Crystals of three elements: mean nearest-neighbour distance and density of states near the Fermi level

Each row is one of 10 crystals of three elements. The mean nearest-neighbour distance and density of states near the Fermi level come from calculations with PBE+D3(BJ). The program was the unnamed code.

| crystal | mean nearest-neighbour distance (Å) | DOS within 0.2 eV of the Fermi level (states/eV per atom) |
|---|---|---|
| Zr2TeS3 (P3m1) | 2.625 | 0.50 |
| ZrSnSe4 (P2/m) | 2.697 | 0.24 |
| ZnPtSb3 (I4mm) | 2.806 | 0.51 |
| Hf2TeS3 (P3m1) | 2.609 | 0.41 |
| CuSnO2 (Imma) | 2.025 | 0.40 |
| TaReS4 (P-6m2) | 2.424 | 0.73 |
| CaS3N (R-3) | 1.926 | 0.15 |
| SiSnSb2 (R3m) | 2.658 | 0.18 |
| LiPtSb3 (I4mm) | 2.793 | 0.49 |
| Pt3Te4Se2 (Cm) | 2.631 | 0.35 |

There is no clear link between density of states near the Fermi level and mean nearest-neighbour distance in this table.